Listed below are 9 crystals that contain zinc, each with its density, band gap and effective electron mass, all calculated with PBEsol as implemented in VASP.

| crystal | structure | density (g/cm³) | band gap (eV) | electron mass (mₑ) |
|---|---|---|---|---|
| Zn3MoN4 | Pmc2_1 | 5.888 | 0.47 | 0.852 |
| ZnSnO2 | Cm | 5.608 | 1.22 | 0.204 |
| Zn2GaAgS4 | Pmn2_1 | 4.514 | 1.59 | 0.158 |
| Zn5CdSe2S4 | P3m1 | 4.748 | 1.33 | 0.132 |
| Zn3Se2S | Imm2 | 5.017 | 1.43 | 0.115 |
| MgZn5Se6 | Pmm2 | 4.963 | 1.39 | 0.107 |
| Zn5TeSe2S2 | R3m | 5.067 | 0.32 | 0.106 |
| Mg3Zn3CdHg5S12 | P31m | 5.310 | 0.71 | 0.105 |
| Zn5HgTe6 | P3m1 | 6.172 | 0.46 | 0.055 |

Of the crystals listed, Zn2GaAgS4 has the largest band gap, at 1.59 eV, and Zn5TeSe2S2 the smallest band gap, at 0.32 eV. As a rule, though with some exceptions, the crystals with a larger band gap are those with a lower density. Zn3MoN4 departs from this trend. Its band gap is larger than that of Zn5TeSe2S2 (0.47 eV against 0.32 eV), yet its density is higher (5.888 g/cm³ against 5.067 g/cm³).

Calculations of this kind do not establish whether all of these crystals can be made, and some of them exist only on paper.